Calculated minimum direct gap, density and mean nearest-neighbour distance for crystals of space group C2/m that contain oxygen

Below are 10 crystals of space group C2/m that contain oxygen. For each, the table gives minimum direct gap, density and mean nearest-neighbour distance, calculated with PW91 in SIESTA 5.4.2.

```
crystal,minimum direct gap (eV),density (g/cm³),mean nearest-neighbour distance (Å)
Al2O3,4.685,3.5,1.8055
Lu2O3,3.915,10.0,2.2013
Ba2LaTaO6,3.625,6.9,2.1979
LiNbO3,3.599,3.9,1.9891
Ba2LaSbO6,3.206,6.3,2.2288
ZnSiO3,2.819,4.8,1.7824
Li2Al3AgO6,2.798,4.3,2.0125
Li2Al3AuO6,2.752,5.0,1.9018
V2Cd2O7,2.619,4.6,1.8195
ScAlSb2O6,1.440,5.3,1.9840
```

Minimum direct gap and mean nearest-neighbour distance do not follow each other in any clear way in this set. Of all the crystals here, Al2O3 has the largest minimum direct gap. Its value is 4.685 eV. The smallest minimum direct gap is that of ScAlSb2O6, 1.440 eV.